Values of distance to the site's neighbours and change in volume per atom for 6 point defects in crystals that contain aluminium follow. They were calculated with PET-OMat-S in UPET.

| crystal | crystal structure | defect | mean distance to neighbours (Å) | change in volume (%) |
|---|---|---|---|---|
| AlAuO2 | P6_3/mmc | Si-doped, cell of 32 atoms | 1.84 | -0.13 |
| AlGaInN3 | P3m1 | 25% Cd | 2.23 | 3.76 |
| Ta3AlC2 | P6_3/mmc | 5.56% Zr | 2.27 | 0.92 |
| Al2AsP | Pm | Bi-doped, cell of 48 atoms | 2.66 | 1.47 |
| TiAl3 | I4/mmm | V-doped, cell of 36 atoms | 2.80 | -0.82 |
| Ti5Al2C3 | R-3m | 25% In | 3.06 | 1.78 |

Distance to the site's neighbours and change in volume per atom show no clear relation in this table.